**Calculated volume per atom and formation energy: crystals that contain antimony**

The volume per atom and formation energy in the following table are calculated values. They were obtained with revPBE in SIESTA for 15 crystals that contain antimony. You do not need a calculation for the mean atomic mass: it is determined by the formula alone.

| crystal | structure | volume per atom (Å³) | mean atomic mass (u) | formation energy (eV/atom) |
|---|---|---|---|---|
| Na2LiSbO4 | P-6m2 | 14.255 | 29.8 | -1.1686 |
| BaSrVSbO6 | Pm | 18.007 | 49.4 | -2.2830 |
| Al3SbAs2 | Imm2 | 26.322 | 58.8 | -0.3883 |
| Ga2SbAsP2 | Imm2 | 26.157 | 66.3 | -0.0372 |
| AlIn4Sb2N3 | R3m | 21.118 | 77.2 | -0.0740 |
| LaCuSbO | P4/nmm | 21.455 | 85.1 | -1.5852 |
| GaAlSb2 | P3m1 | 31.105 | 85.1 | -0.1853 |
| AlGa5Sb6 | Cm | 31.152 | 92.2 | -0.1868 |
| GaIn2SbAs2 | Imm2 | 30.909 | 95.2 | -0.2559 |
| Nb3Sb | Pm-3n | 18.944 | 100.1 | -0.2440 |
| NiSb2 | Pnnm | 22.303 | 100.7 | -0.0639 |
| GaInSb2 | P3m1 | 34.602 | 107.0 | -0.1456 |
| ScGeSbTe4 | Cccm | 32.331 | 107.1 | -0.3814 |
| ScGeSbTe4 | Cmme | 32.272 | 107.1 | -0.3789 |
| LaInSb | I4_1md | 32.697 | 125.2 | -0.5793 |

Of all crystals in the table, GaInSb2 has the largest volume per atom (34.602 Å³), and Na2LiSbO4 has the smallest volume per atom (14.255 Å³). As a tendency, a crystal with a larger volume per atom also has a higher mean atomic mass. One exception is Al3SbAs2, whose volume per atom of 26.322 Å³ is larger than the 18.944 Å³ of Nb3Sb, whilst its mean atomic mass, 58.8 u, is lower than 100.1 u. The 3 crystals that contain oxygen have a mean volume per atom of 17.906 Å³, the others one of 28.326 Å³.